The maximum atomic spin moment, defect formation energy and maximum gap near the Fermi level listed here for 7 aluminium interstitials in crystals that contain nitrogen are calculated values (PBE, VASP).

<table>
<tr><th>crystal</th><th>crystal structure</th><th>defect</th><th>max. spin moment of an atom (μB)</th><th>defect formation energy (eV)</th><th>max. gap near the Fermi level (eV)</th></tr>
<tr><td>AlN</td><td>wurtzite</td><td>Al interstitial, cell of 49 atoms</td><td>0.036</td><td>9.450</td><td>2.0</td></tr>
<tr><td>GaAlN2</td><td>P3m1</td><td>Al interstitial, cell of 37 atoms</td><td>0.212</td><td>7.174</td><td>1.3</td></tr>
<tr><td>Al5GaN6</td><td>Cm</td><td>Al interstitial, cell of 37 atoms</td><td>0.161</td><td>7.966</td><td>1.2</td></tr>
<tr><td>Al3GaB2N6</td><td>Cm</td><td>Al interstitial, cell of 37 atoms</td><td>0.183</td><td>2.076</td><td>1.1</td></tr>
<tr><td>AlGa5N6</td><td>P31m</td><td>Al interstitial, cell of 37 atoms</td><td>0.184</td><td>6.758</td><td>1.0</td></tr>
<tr><td>ScAlN2</td><td>P3m1</td><td>Al interstitial, cell of 49 atoms</td><td>0.126</td><td>4.635</td><td>0.7</td></tr>
<tr><td>Al3Ga2InN6</td><td>P3m1</td><td>Al interstitial, cell of 49 atoms</td><td>0.101</td><td>5.473</td><td>0.6</td></tr>
</table>

The highest defect formation energy belongs to the Al interstitial in AlN, at 9.450 eV, and the lowest defect formation energy to the Al interstitial in Al3GaB2N6, at 2.076 eV. On the whole, the maximum gap near the Fermi level is larger for crystals whose defect formation energy is higher. Not every pair fits. Although the defect formation energy of the Al interstitial in Al3Ga2InN6 is higher than that of the Al interstitial in Al3GaB2N6 (5.473 eV, 2.076 eV), its maximum gap near the Fermi level, 0.6 eV, is smaller than the 1.1 eV of the Al interstitial in Al3GaB2N6. All defects are neutral. Defect energies refer to exchange of atoms with the pure elements.